**Calculated elastic constant C12 and density for crystals of space group P3m1**

For 9 crystals of space group P3m1, the elastic constant C12 and density were calculated with MACE-MPA-0+D3(BJ) in MACE 0.3.16. The results are listed in the table below.

```json
[
  {"crystal": "Mg3BeO4", "C12 (GPa)": 178.1, "density (g/cm³)": 2.81},
  {"crystal": "BaSiN2", "C12 (GPa)": 72.9, "density (g/cm³)": 4.85},
  {"crystal": "Zn2PI", "C12 (GPa)": 47.7, "density (g/cm³)": 4.73},
  {"crystal": "Mg2Zn4Se5S", "C12 (GPa)": 47.2, "density (g/cm³)": 4.37},
  {"crystal": "Sn5SeS9", "C12 (GPa)": 45.5, "density (g/cm³)": 4.71},
  {"crystal": "Cd4Hg2SeS5", "C12 (GPa)": 45.2, "density (g/cm³)": 5.77},
  {"crystal": "Zn2SbI", "C12 (GPa)": 38.0, "density (g/cm³)": 4.96},
  {"crystal": "BiSb5Se6", "C12 (GPa)": 30.0, "density (g/cm³)": 6.57},
  {"crystal": "Ga8Te3Se3S2", "C12 (GPa)": 22.4, "density (g/cm³)": 4.98}
]
```

Sorted by elastic constant C12, the crystals fall roughly into the reverse order by density. A higher elastic constant C12 usually comes with a lower density. BaSiN2 and Mg2Zn4Se5S run against this tendency. Although the elastic constant C12 of BaSiN2 is higher, 72.9 GPa as against 47.2 GPa, its density (4.85 g/cm³) is higher than that of Mg2Zn4Se5S (4.37 g/cm³).